A table of band gap, effective hole mass and effective electron mass for crystals that contain oxygen

Below are the band gap, effective hole mass and effective electron mass of 8 crystals that contain oxygen. All values were calculated with LDA in GPAW 26.7.0. The crystal structures had been relaxed with PBEsol before these calculations.

```
crystal	band gap (eV)	hole mass (mₑ)	electron mass (mₑ)
MgZnCd2O4 (Amm2)	0.351	0.255	0.1
MgZn4CdO6 (P3)	0.858	0.497	0.2
Mg3Zn2CdO6 (P1)	1.600	0.939	0.3
Ba3Hf2TiO9 (P-3m1)	2.570	1.154	0.6
AgCNO (R3m)	1.598	1.177	0.7
LiAlO2 (I4_1/amd)	5.999	1.312	0.5
SrLaGaO4 (I4mm)	3.235	2.169	0.7
SiCO4 (P2_1)	6.251	2.472	0.6
```

Crystals with a larger effective hole mass mostly have a larger band gap as well. The tendency does not hold for AgCNO and Mg3Zn2CdO6. Although the effective hole mass of AgCNO is larger (1.177 mₑ against 0.939 mₑ), its band gap is smaller (1.598 eV against 1.600 eV).

The largest band gap belongs to SiCO4, at 6.251 eV, while MgZnCd2O4 has the smallest, at 0.351 eV. On average, the band gap is 0.936 eV for the 3 crystals that contain cadmium and 3.931 eV for the rest.